Each of the 8 gallium-doped crystals in this table comes with its density of states near the Fermi level and substitution energy, as calculated with PBE in GPAW.

| crystal | crystal structure | defect | DOS within 0.4 eV of the Fermi level (states/eV per atom) | substitution energy (eV) |
|---|---|---|---|---|
| HfMnBe24 | C2/m | Ga-doped, cell of 26 atoms | 0.20 | 0.6 |
| Co3S4 | Fd-3m | Ga-doped, cell of 28 atoms | 0.59 | -0.2 |
| WSiC2 | P3m1 | Ga-doped, cell of 32 atoms | 0.35 | 1.5 |
| AlNi | CsCl type | Ga-doped, cell of 32 atoms | 0.45 | 0.6 |
| Cu3Pt | Cu3Au type | Ga-doped, cell of 32 atoms | 0.33 | -1.2 |
| Li | hcp | Ga-doped, cell of 36 atoms | 0.44 | -0.8 |
| LiZn | Fd-3m | Ga-doped, cell of 32 atoms | 0.31 | -0.3 |
| CaSiGe | R3m | Ga-doped, cell of 36 atoms | 0.17 | -0.1 |

No crystal in the table exceeds the substitution energy of Ga-doped WSiC2, at 1.5 eV, and none falls below that of Ga-doped Cu3Pt, at -1.2 eV. Sorting the crystals by substitution energy does not bring any clear order to their densities of states near the Fermi level.

All defects are taken as neutral. Their energies assume that atoms are exchanged with the pure elements.